**Calculated electron affinity and ionisation energy of films with (100) faces that contain oxygen**

For 7 films with (100) faces that contain oxygen, electron affinity and ionisation energy were calculated with HSE06@PBE using GPAW. The results are given below. All structures were first relaxed with PBEsol and then used as input.

| crystal | crystal structure | film | electron affinity (eV) | ionisation energy (eV) |
|---|---|---|---|---|
| Zr2SeO3(100) | – | 10 Å, Se at the surface | 4.486 | 6.17 |
| LaNbSi2O8(100) | I-4m2 | 3.4 Å | 4.449 | 7.94 |
| Al2O3(100) | C2/m | 5.8 Å | 2.337 | 8.37 |
| AlGaO3(100) | C2/m | 5.9 Å | 3.550 | 8.55 |
| NaGeNO(100) | Pca2_1 | 14.0 Å | 2.837 | 6.54 |
| CsRbO2(100) | Imm2 | 10.5 Å | 0.893 | 3.30 |
| SiGeO4(100) | Pmn2_1 | 8.4 Å | 5.377 | 8.29 |

The highest ionisation energy in the table belongs to AlGaO3(100) (8.55 eV), the lowest to CsRbO2(100) (3.30 eV). Electron affinity and ionisation energy show no consistent connection in these data.